**Calculated band gap and volume per atom for crystals that contain sulfur**

This table holds calculated band gap and volume per atom for 10 crystals that contain sulfur. The method was PBEsol, and the unnamed program.

| crystal | structure | band gap (eV) | volume per atom (Å³) |
|---|---|---|---|
| GeS2 | 2H-MoS2 type | 0.00 | 17.16 |
| VS | zinc blende | 0.00 | 18.32 |
| H7C2SN | Cc | 3.60 | 9.46 |
| Zn4SO3 | Cmc2_1 | 0.68 | 13.35 |
| Hf2S | P6_3/mmc | 0.00 | 18.85 |
| Sb2S3 | Pnma | 1.19 | 23.62 |
| BeS | wurtzite | 3.44 | 14.18 |
| Rh2S3 | corundum | 0.44 | 15.88 |
| YFeS2 | I222 | 0.00 | 21.65 |
| BeS | P6_422 | 2.48 | 13.10 |

Of all entries, Sb2S3 has the largest volume per atom (23.62 Å³) and H7C2SN the smallest (9.46 Å³). A larger volume per atom mostly goes together with a smaller band gap in this table. An exception is found in Sb2S3 and GeS2: the volume per atom of Sb2S3 is larger (23.62 Å³ against 17.16 Å³), but its band gap of 1.19 eV is larger than the 0.00 eV of GeS2. Although Zn4SO3 and BeS (P6_422) are close in volume per atom, at 13.35 Å³ and 13.10 Å³, their band gap is 0.68 eV and 2.48 eV respectively.